### Minimum direct gap and effective electron mass across crystals that contain cadmium

We calculate the minimum direct gap and effective electron mass of 11 crystals that contain cadmium with LDA, running VASP, and collect the results in this table. Before these calculations, we relax all crystal structures with r2SCAN. Unlike the other columns, the mean atomic mass follows from the formula rather than from the calculations.

```
crystal	mean atomic mass (u)	minimum direct gap (eV)	electron mass (mₑ)
Ba2CdGe2O7 (P-42_1m)	53.69	2.96	0.368
Ba2CdSe2F2 (P-4m2)	83.29	1.68	0.272
Cd2SiGeO6 (R3)	42.15	2.18	0.245
Sr2CdSe2F2 (P-4m2)	69.08	1.68	0.239
Mg2Zn3CdO6 (Cm)	37.76	1.11	0.205
CaMg2ZnCd2S6 (Cm)	47.60	1.90	0.204
MgCdSeS (Pmm2)	61.94	1.42	0.154
BeCd4Te3Se2 (Cm)	99.94	0.43	0.066
MgCd2HgSe4 (Cm)	95.70	0.39	0.048
ZnCd7Se8 (P3m1)	92.75	0.35	0.041
Cd5Te4Se (I-4m2)	115.14	0.35	0.035
```

Ba2CdGe2O7 has the largest effective electron mass in the table, at 0.368 mₑ, and Cd5Te4Se has the smallest, at 0.035 mₑ. In most cases, a crystal whose effective electron mass is larger also has a larger minimum direct gap. The tendency does not hold for Ba2CdSe2F2 and CaMg2ZnCd2S6. Although Ba2CdSe2F2 has a larger effective electron mass (0.272 mₑ, against 0.204 mₑ for CaMg2ZnCd2S6), its minimum direct gap of 1.68 eV is smaller than the 1.90 eV of CaMg2ZnCd2S6.